**Results for crystals of space group P4/mmm: mean nearest-neighbour distance and density**

We calculated the mean nearest-neighbour distance and density of 13 crystals of space group P4/mmm with PBEsol, using GPAW. The results are collected in the table. The column for mean atomic mass came from the formula alone, not from the calculations.

| crystal | mean atomic mass (u) | mean nearest-neighbour distance (Å) | density (g/cm³) |
|---|---|---|---|
| Cs2SnPbBrCl5 | 84.89 | 3.010 | 4.00 |
| RbKCd2F6 | 46.34 | 2.375 | 4.54 |
| K2PtF4 | 49.90 | 2.200 | 4.58 |
| Ti6AlInC2 | 45.30 | 2.256 | 5.19 |
| AlIn | 70.90 | 3.020 | 5.60 |
| TiCdTeO2 | 63.98 | 2.262 | 6.16 |
| Sr2TaAlO6 | 47.92 | 2.082 | 6.61 |
| GaSnTe2 | 110.91 | 3.022 | 6.62 |
| NaHf2BiO6 | 68.49 | 2.198 | 8.36 |
| Cd3PtTeSe3 | 112.10 | 2.780 | 8.52 |
| CuPtS2 | 80.69 | 2.449 | 9.01 |
| Zn2Ru4GeSn | 90.80 | 2.607 | 10.78 |
| RuW | 142.45 | 2.728 | 16.27 |

At the top of the range for mean nearest-neighbour distance was GaSnTe2 with 3.022 Å. At the bottom was Sr2TaAlO6 with 2.082 Å. On the whole, the mean nearest-neighbour distance tended to be larger where the mean atomic mass was higher. NaHf2BiO6 and RbKCd2F6 went against the tendency. The mean atomic mass was higher for NaHf2BiO6 (68.49 u) than for RbKCd2F6 (46.34 u), while the mean nearest-neighbour distance of NaHf2BiO6 (2.198 Å) was smaller than that of RbKCd2F6 (2.375 Å).